**Crystals with the rutile structure: transverse speed of sound, longitudinal speed of sound, bulk modulus and lattice parameter c**

The table lists the transverse speed of sound, longitudinal speed of sound, bulk modulus and lattice parameter c of 8 crystals with the rutile structure, calculated with PET-OMat-S in UPET.

| crystal | transverse speed of sound (km/s) | longitudinal speed of sound (km/s) | bulk modulus (GPa) | c (Å) |
|---|---|---|---|---|
| SiO2 | 6.89 | 11.3 | 266 | 2.6899 |
| NbO2 | 4.09 | 8.0 | 231 | 2.9512 |
| TiO2 | 5.17 | 9.3 | 210 | 2.9669 |
| NiF2 | 3.13 | 6.0 | 109 | 3.1140 |
| CoF2 | 2.86 | 5.7 | 97 | 3.1896 |
| MnF2 | 2.80 | 5.7 | 81 | 3.3457 |
| FePb2 | 1.75 | 3.3 | 75 | 3.3377 |
| MgH2 | 4.85 | 8.1 | 50 | 3.0183 |

Lattice parameter c and bulk modulus broadly run against each other in this set, with a larger lattice parameter c usually matched by a lower bulk modulus. The tendency does not hold for CoF2 and MgH2. Although CoF2 has a larger lattice parameter c (3.1896 Å, against 3.0183 Å for MgH2), its bulk modulus of 97 GPa is higher than the 50 GPa of MgH2.